Computed density and volume per atom of elemental crystals

For 18 elemental crystals, the density and volume per atom were calculated at the LDA level in VASP 6.6.1. The results are tabulated below.

```
crystal,structure,density (g/cm³),volume per atom (Å³)
Li,P6_3/mmc,0.6,18.6
Rb,Cmcm,1.7,81.6
Si,Cmcm,2.2,21.2
P,Pm-3m,3.7,14.0
Y,P6_3/mmc,4.9,29.9
V,hcp,6.5,12.9
V,P6/mmm,6.6,12.8
Ge,P6/mmm,6.7,18.0
Fe,diamond,6.9,13.4
As,bcc,7.0,17.9
Bi,Pm-3m,10.6,32.7
Tc,hcp,11.7,13.8
W,diamond,13.0,23.4
Hf,Pm-3m,13.2,22.5
Ta,Pm-3n,16.9,17.7
Au,fcc,19.7,16.6
Au,hcp,19.7,16.6
Pt,P6_3/mmc,21.8,14.9
```

The volume per atom was largest for Rb (81.6 Å³) and smallest for V (P6/mmm) (12.8 Å³). The volume per atom and the density appeared unrelated for this set.

The conversion used was as follows. Mean atomic mass in u was divided by volume per atom in Å³, and the result was multiplied by 1.6605 to obtain density in g/cm³. As and Ta had nearly the same volume per atom (17.9 Å³ and 17.7 Å³) but clearly different density: 7.0 g/cm³ against 16.9 g/cm³.